### Table of maximum shift of a host atom and outward shift of the neighbours for molybdenum vacancies in crystals that contain nitrogen

We calculate the maximum shift of a host atom and outward shift of the neighbours of 9 molybdenum vacancies in crystals that contain nitrogen with PBEsol, using VASP 6.6.1, and collect the results in the table below.

| crystal | crystal structure | defect | max. shift of a host atom (Å) | mean outward shift of neighbours (Å) |
|---|---|---|---|---|
| Hf2NbMoN4 | P-6m2 | Mo vacancy, cell of 31 atoms | 0.086 | 0.07 |
| MoN | P6_3/mmc | Mo vacancy (site 2 of 2), cell of 31 atoms | 0.091 | 0.00 |
| NbMo3N4 | P-6m2 | Mo vacancy (site 2 of 2), cell of 31 atoms | 0.096 | 0.02 |
| W2Mo3N5 | P-6m2 | Mo vacancy (site 1 of 2), cell of 39 atoms | 0.128 | 0.03 |
| Ta2Mo2CN3 | P3m1 | Mo vacancy (next to 6 N), cell of 31 atoms | 0.141 | 0.02 |
| La2TiMoN4 | P-6m2 | Mo vacancy, cell of 31 atoms | 0.176 | 0.17 |
| HfMoCN | P-6 | Mo vacancy (3-fold site), cell of 35 atoms | 0.199 | 0.19 |
| TiMoN2 | P6_3/mmc | Mo vacancy, cell of 31 atoms | 0.253 | 0.09 |
| HfMoN2 | P-6m2 | Mo vacancy, cell of 31 atoms | 0.345 | 0.19 |

Averaging the outward shift of the neighbours gives 0.15 Å over the 3 crystals that contain hafnium and 0.06 Å over the others. In most cases, a larger maximum shift of a host atom goes together with a larger outward shift of the neighbours. One departure is seen for the Mo vacancy in Ta2Mo2CN3, whose maximum shift of a host atom of 0.141 Å is larger than the 0.086 Å of the Mo vacancy in Hf2NbMoN4, while its outward shift of the neighbours of 0.02 Å is smaller than the 0.07 Å of the Mo vacancy in Hf2NbMoN4.